### Volume per atom, formation energy and density of states near the Fermi level of crystals that contain silicon

The table below lists volume per atom, formation energy and density of states near the Fermi level for 14 crystals that contain silicon, calculated with r2SCAN in the unnamed plane-wave code.

| crystal | volume per atom (Å³) | formation energy (eV/atom) | DOS within 0.2 eV of the Fermi level (states/eV per atom) |
|---|---|---|---|
| Mo2SiC (P-6m2) | 12.478 | -0.10 | 0.35 |
| CoPdRu2Si2 (P-6m2) | 12.770 | -0.22 | 0.79 |
| HfMo2SiC4 (P3m1) | 12.915 | 0.09 | 0.20 |
| Si7C3 (R3m) | 13.603 | 0.20 | 0.16 |
| NiPtIr2Si4 (Pm) | 14.014 | -0.69 | 0.16 |
| TiIrSi (P-62m) | 14.428 | -1.04 | 0.57 |
| TiPdSi (P-62m) | 14.753 | -0.84 | 0.52 |
| ZrTiV2Si4 (Pmm2) | 14.964 | -0.42 | 0.51 |
| Ta3IrSi4 (Pm) | 15.098 | -0.33 | 0.34 |
| NbMoSi (Fmmm) | 15.297 | -0.46 | 0.80 |
| Ta2Si3Ge3C2 (R3m) | 15.944 | 0.35 | 0.47 |
| NbSiAs (P4/nmm) | 16.201 | -0.65 | 0.18 |
| ZrTi2WSi4 (I-4m2) | 16.893 | -0.24 | 0.52 |
| BaPdSiGe2 (I4mm) | 21.083 | -0.55 | 0.38 |

The data show no consistent pattern between volume per atom and formation energy.